### Work function and density of states near the Fermi level for a set of films with (100) faces

Below are 8 films with (100) faces with their work function and density of states near the Fermi level, as calculated using VASP 6.6.1 with optPBE-vdW. Prior to the calculations, each structure was relaxed with r2SCAN.

| crystal | crystal structure | film | work function (eV) | DOS within 0.2 eV of the Fermi level (states/eV per atom) |
|---|---|---|---|---|
| GaNi7P2(100) | I4/mmm | 5.4 Å | 4.81 | 0.6 |
| LaTiO3(100) | Pnma | 5.6 Å | 2.93 | 0.6 |
| Nb5W2(100) | I4/mmm | 8.0 Å | 4.01 | 1.0 |
| BaPt4Si4(100) | I4/m | 16.9 Å | 4.39 | 0.3 |
| Ba2Cu3O5(100) | Cmmm | 7.9 Å | 4.22 | 0.8 |
| BaAg2Ge2(100) | I4/mmm | 6.8 Å | 3.84 | 0.5 |
| WMo8(100) | I4/mmm | 9.4 Å | 4.11 | 1.0 |
| Sc5GeTe4(100) | I4/m | 9.1 Å | 3.52 | 0.7 |

No clear relation between density of states near the Fermi level and work function shows up in this table. For the 3 entries that contain barium, the mean density of states near the Fermi level comes to 0.5 states/eV per atom. For the rest it is 0.8 states/eV per atom.